Comparison of films with (110) faces by mean nearest-neighbour distance, work function, surface energy and density of states near the Fermi level

Runs with r2SCAN in VASP 6.6.1 give the mean nearest-neighbour distance, work function, surface energy and density of states near the Fermi level of 11 films with (110) faces shown below.

| crystal | crystal structure | film | mean nearest-neighbour distance (Å) | work function (eV) | surface energy (J/m²) | DOS within 0.2 eV of the Fermi level (states/eV per atom) |
|---|---|---|---|---|---|---|
| TiAlCoCu(110) | Pmm2 | 6.5 Å | 2.40 | 4.447 | 1.62 | 0.8 |
| Ta(110) | bcc | 7.0 Å | 2.80 | 4.858 | 2.54 | 1.3 |
| Mo(110) | bcc | 11.1 Å | 2.66 | 4.500 | 2.99 | 0.7 |
| TaO2(110) | I4_1/amd | 5.7 Å | 1.91 | 3.674 | 2.15 | 0.4 |
| TiTaRu2(110) | P4/mmm | 4.3 Å | 2.56 | 4.392 | 2.36 | 0.8 |
| NiRu(110) | P4/mmm | 7.3 Å | 2.48 | 4.955 | 2.81 | 1.6 |
| TaVRu2(110) | P4/mmm | 4.1 Å | 2.54 | 4.525 | 2.75 | 1.2 |
| NbO(110) | Pm-3m | 9.9 Å | 2.02 | 3.057 | 2.67 | 0.6 |
| ScZn(110) | CsCl type | 9.3 Å | 2.86 | 3.880 | 1.48 | 1.2 |
| Ta3Ru(110) | P4/mmm | 6.8 Å | 2.71 | 4.577 | 2.91 | 1.0 |
| TiMoN(110) | I4_1md | 5.9 Å | 1.98 | 3.491 | 2.84 | 0.9 |

As a rule, where the work function is larger, the density of states near the Fermi level is higher too. Compare Mo(110) with ScZn(110): the work function of Mo(110) is larger at 4.500 eV (against 3.880 eV), but its density of states near the Fermi level of 0.7 states/eV per atom is lower than the 1.2 states/eV per atom of ScZn(110).

The mean work function is 4.612 eV for the 4 crystals that contain ruthenium and 3.987 eV for all others. Of all entries, NiRu(110) has the largest work function, 4.955 eV, and NbO(110) the smallest, 3.057 eV. The density of states near the Fermi level of Mo(110), 0.7 states/eV per atom, differs clearly from that of TaVRu2(110), 1.2 states/eV per atom, although their work functions are close (4.500 eV and 4.525 eV).